I calculated the formation energy, density and mean nearest-neighbour distance of 18 crystals that contain indium with PET-OMat-S in UPET. The results are in the table.

```
crystal             formation energy (eV/atom)  density (g/cm³)  mean nearest-neighbour distance (Å)
InBP2 (P-3m1)                             0.28            4.317                                2.341
Cs6InAs3 (P2_1/m)                        -0.39            4.416                                3.298
InAgS2 (P3m1)                            -0.36            4.664                                2.489
GaInAsP (P1)                             -0.28            4.816                                2.478
AlGaIn2Sb2As2 (P1)                       -0.19            5.021                                2.604
InCuSeS (Cc)                             -0.46            5.122                                2.399
In4As3P (Cm)                             -0.23            5.144                                2.635
In2SbAs (Cc)                             -0.15            5.353                                2.735
In3BiP2 (I-4m2)                          -0.09            5.566                                2.664
Sc2InN3 (C2/m)                           -1.20            5.673                                2.246
SrGa2In2 (Imm2)                          -0.33            5.787                                2.904
AlIn2N3 (Imm2)                           -0.42            5.886                                1.999
GaInN2 (P-6m2)                            0.06            6.498                                2.083
Cr6InSi (Pm-3)                            0.09            7.415                                2.212
In4Cu3Sn (P4mm)                           0.09            7.876                                2.895
InCu2 (Amm2)                              0.11            8.568                                2.661
InCo4Bi (P-6m2)                           0.41           10.572                                2.498
LuInAu2 (Heusler)                        -0.68           13.831                                2.987
```

The density does not follow the formation energy in any clear way in this set. For the 3 crystals that contain nitrogen, the formation energy averages -0.52 eV/atom. The remaining crystals average -0.15 eV/atom. The formation energy is highest for InCo4Bi (0.41 eV/atom) and lowest for Sc2InN3 (-1.20 eV/atom).